Maximum shift of a host atom, density of states near the Fermi level and outward shift of the neighbours computed for molybdenum vacancies

For 6 molybdenum vacancies, maximum shift of a host atom, density of states near the Fermi level and outward shift of the neighbours were calculated with LDA using the unnamed plane-wave code. The results are given below.

```
crystal	crystal structure	defect	max. shift of a host atom (Å)	DOS within 0.4 eV of the Fermi level (states/eV per atom)	mean outward shift of neighbours (Å)
WMoN2	P3m1	Mo vacancy (site 1 of 2), cell of 31 atoms	0.164	0.344	0.020
MoN	P6_3/mmc	Mo vacancy (site 2 of 2), cell of 31 atoms	0.091	0.386	0.008
VMoN2	P6_3/mmc	Mo vacancy, cell of 31 atoms	0.141	0.489	0.040
Zr2NbMoN4	Pmm2	Mo vacancy, cell of 31 atoms	0.191	0.392	0.145
W3Mo5N8	Pm	Mo vacancy (site 4 of 5), cell of 31 atoms	0.170	0.362	0.021
Ru3Mo	P6_3/mmc	Mo vacancy, cell of 23 atoms	0.073	1.001	-0.030
```

Crystals with a larger maximum shift of a host atom mostly have a larger outward shift of the neighbours as well. The tendency does not hold for the Mo vacancy in WMoN2 compared with the Mo vacancy in VMoN2. Although the maximum shift of a host atom of the Mo vacancy in WMoN2 is larger (0.164 Å against 0.141 Å), its outward shift of the neighbours, 0.020 Å, is smaller than the 0.040 Å of the Mo vacancy in VMoN2. Of all entries, the Mo vacancy in Zr2NbMoN4 has the largest outward shift of the neighbours, 0.145 Å, and the Mo vacancy in Ru3Mo the smallest, -0.030 Å.